### Calculated formation energy and volume per atom for crystals that contain titanium

The table below lists the formation energy and volume per atom of 8 crystals that contain titanium, calculated with r2SCAN in VASP 6.6.1. The column for mean atomic mass came from the formula alone, not from the calculations.

| crystal | structure | formation energy (eV/atom) | volume per atom (Å³) | mean atomic mass (u) |
|---|---|---|---|---|
| TiSiO4 | Pmma | -3.110 | 20.38 | 23.3 |
| Ti5V | P-62m | 0.077 | 16.67 | 48.4 |
| HfTi3Si4 | Pmn2_1 | -0.800 | 15.34 | 54.3 |
| Ti3Co3Si2Pb | P-62m | -0.424 | 14.34 | 64.9 |
| Ti3MoSi8 | Amm2 | -0.427 | 14.10 | 38.7 |
| HfTiO | P2/c | -1.928 | 13.74 | 80.8 |
| ZrTiMoN3 | I4mm | -1.375 | 10.68 | 46.2 |
| ZrTi2N3 | C2/m | -1.932 | 10.43 | 38.2 |

The largest volume per atom in the table was found for TiSiO4, at 20.38 Å³. The smallest volume per atom was that of ZrTi2N3, at 10.43 Å³. The volume per atom did not follow the formation energy in any clear way here. Averaged over the 4 crystals that contain silicon, the volume per atom was 16.04 Å³. For the remaining crystals the mean was 12.88 Å³.